## Fermi velocity, mean nearest-neighbour distance and lattice parameter b of crystals of space group Cmmm

The table lists the Fermi velocity, mean nearest-neighbour distance and lattice parameter b of 6 crystals of space group Cmmm. All values were calculated with OFR2 in VASP.

```
crystal  mean Fermi velocity (×10⁵ m/s)  mean nearest-neighbour distance (Å)  b (Å)
Hf2TiN                            3.066                                2.169  9.100
ZrHf2N                            4.004                                2.224  9.021
Hf2NbN                            3.712                                2.188  8.922
ZrTi2C                            2.834                                2.153  8.691
ZrTi2N                            3.600                                2.113  8.441
ZrTi2O                            2.958                                2.137  8.354
```

The mean nearest-neighbour distance was largest for ZrHf2N and smallest for ZrTi2N, with values of 2.224 Å and 2.113 Å. In most pairs of crystals, the one with the larger lattice parameter b also had the larger mean nearest-neighbour distance. Not every pair followed it. Hf2TiN had a larger lattice parameter b than ZrHf2N (9.100 Å against 9.021 Å), but a mean nearest-neighbour distance of 2.169 Å, which was smaller than the 2.224 Å of ZrHf2N.